# Films that contain fluorine and their minimum direct gap, ionisation energy and mean nearest-neighbour distance

All entries are calculated values: the minimum direct gap, ionisation energy and mean nearest-neighbour distance of 12 films that contain fluorine, computed with PBE using VASP.

| crystal | crystal structure | film | minimum direct gap (eV) | ionisation energy (eV) | mean nearest-neighbour distance (Å) |
|---|---|---|---|---|---|
| RbAsF6(11-20) | R-3 | 11.7 Å | 4.938 | 9.359 | 1.9307 |
| MgF2(100) | rutile | 4.7 Å | 6.460 | 9.430 | 1.9339 |
| Na2LiF3(10-10) | P-3m1 | 8.2 Å | 5.192 | 6.809 | 2.0393 |
| CsBiF6(11-20) | R-3 | 12.4 Å | 2.860 | 9.498 | 2.1749 |
| Li4Cl3F(10-10) | – | 14 Å, F at the surface | 5.760 | 7.057 | 2.1843 |
| Ca2BrF3(010) | – | 8 Å, Br at the surface | 2.422 | 5.949 | 2.3719 |
| LaOF(110) | half-Heusler | 10.2 Å | 3.825 | 4.723 | 2.4053 |
| CsLaNF(11-20) | R3m | 5.8 Å | 0.642 | 1.899 | 2.4513 |
| BaSrF4(11-20) | R-3m | 4.3 Å | 5.717 | 6.860 | 2.4553 |
| KNa2F3(001) | – | 8 Å, Na at the surface | 4.804 | 6.609 | 2.4719 |
| BaCdSbF(100) | P4/nmm | 9.3 Å | 0.795 | 3.168 | 2.7239 |
| CsRbF2(11-20) | R-3m | 6.3 Å | 3.867 | 4.962 | 2.8613 |

A larger mean nearest-neighbour distance is, for most entries, accompanied by a lower ionisation energy. BaSrF4(11-20) and Ca2BrF3(010) run counter to this tendency. With 2.4553 Å, BaSrF4(11-20) has a larger mean nearest-neighbour distance than Ca2BrF3(010) with 2.3719 Å, but a higher ionisation energy: 6.860 eV compared with 5.949 eV. Likewise, KNa2F3(001) combines a larger mean nearest-neighbour distance than LaOF(110) (2.4719 Å versus 2.4053 Å) with a higher ionisation energy (6.609 eV versus 4.723 eV). The mean nearest-neighbour distance ranges from 1.9307 Å for RbAsF6(11-20) to 2.8613 Å for CsRbF2(11-20).